Table of surface energy and mean nearest-neighbour distance for films that contain selenium

For 6 films that contain selenium, we calculated the surface energy and mean nearest-neighbour distance with SevenNet-l3i5 in SevenNet 0.13.0, and the results are collected below.

```
crystal            crystal structure    film  surface energy (J/m²)  mean nearest-neighbour distance (Å)
Hg3TeSe2(010)                   Imm2  13.6 Å                  0.136                               2.6840
NaCrSe2(11-20)                  R-3m   7.4 Å                  0.566                               2.5708
FeSe2(010)                      Pnnm   5.8 Å                  0.820                               2.3603
Zn4CdSe5(100)                  I-4m2   4.1 Å                  0.260                               2.4291
Cd5Te2SeS2(11-20)                R3m   6.5 Å                  0.232                               2.6309
Sc2Se3(010)                     Pnma   5.7 Å                  0.546                               2.6107
```

In this set, FeSe2(010) has the smallest mean nearest-neighbour distance, at 2.3603 Å, and Hg3TeSe2(010) the largest mean nearest-neighbour distance, at 2.6840 Å. Crystals with a larger mean nearest-neighbour distance mostly show a lower surface energy, with some exceptions. Comparing NaCrSe2(11-20) and Zn4CdSe5(100) shows an exception. The mean nearest-neighbour distance is larger for NaCrSe2(11-20) (2.5708 Å) than for Zn4CdSe5(100) (2.4291 Å). The surface energy, however, is higher for NaCrSe2(11-20) (0.566 J/m²) than for Zn4CdSe5(100) (0.260 J/m²).